## Point defects in crystals that contain platinum: defect formation energy, density of states near the Fermi level, maximum shift of a host atom and outward shift of the neighbours

For 10 point defects in crystals that contain platinum, defect formation energy, density of states near the Fermi level, maximum shift of a host atom and outward shift of the neighbours were calculated with PBEsol, using VASP 6.6.1. The results are collected below.

```
crystal	crystal structure	defect	defect formation energy (eV)	DOS within 0.4 eV of the Fermi level (states/eV per atom)	max. shift of a host atom (Å)	mean outward shift of neighbours (Å)
PdPtIr2Si4	Pm	Pt-on-Pd antisite, cell of 32 atoms	-0.3	0.168	0.026	0.007
AlGaPt10P2	Pmmm	Al-on-Pt antisite (site 4 of 4), cell of 28 atoms	0.1	0.327	0.216	0.163
FePt3	Cu3Au type	Fe vacancy, cell of 31 atoms	1.0	0.966	0.011	-0.011
PdPtSi2	P2_1/m	Si vacancy (site 2 of 2), cell of 31 atoms	1.1	0.232	0.153	-0.009
PdPt3Si3Ge	Pm	Si vacancy (next to 2 Pd, 4 Pt and 2 Si), cell of 31 atoms	1.3	0.241	0.129	0.012
PtIr7	Cmmm	Ir vacancy (site 3 of 4), cell of 31 atoms	1.8	1.036	0.050	-0.025
Cu5Pt	Cmmm	Pt vacancy, cell of 35 atoms	1.8	0.340	0.073	-0.053
ScInPt	P-62m	In vacancy, cell of 26 atoms	2.3	0.601	0.383	-0.146
Pt6WMo2	C2/m	Pt vacancy (next to 5 Mo and 7 Pt), cell of 26 atoms	2.6	0.593	0.090	-0.035
NiPtTe2	R3m	Ni-on-Te antisite (next to 3 Ni), cell of 28 atoms	2.6	0.582	0.514	-0.376
```

No crystal in the table exceeds the outward shift of the neighbours of the Al-on-Pt antisite in AlGaPt10P2, 0.163 Å, and none falls below that of the Ni-on-Te antisite in NiPtTe2, −0.376 Å. Most crystals with a larger outward shift of the neighbours have a lower defect formation energy, with some exceptions. Compare the Si vacancy in PdPt3Si3Ge and the Fe vacancy in FePt3. With 0.012 Å, the outward shift of the neighbours of the Si vacancy in PdPt3Si3Ge is larger than the −0.011 Å of the Fe vacancy in FePt3, yet its defect formation energy, 1.3 eV, is higher than 1.0 eV. Defect energies are given for neutral defects, with atoms exchanged with the pure elements.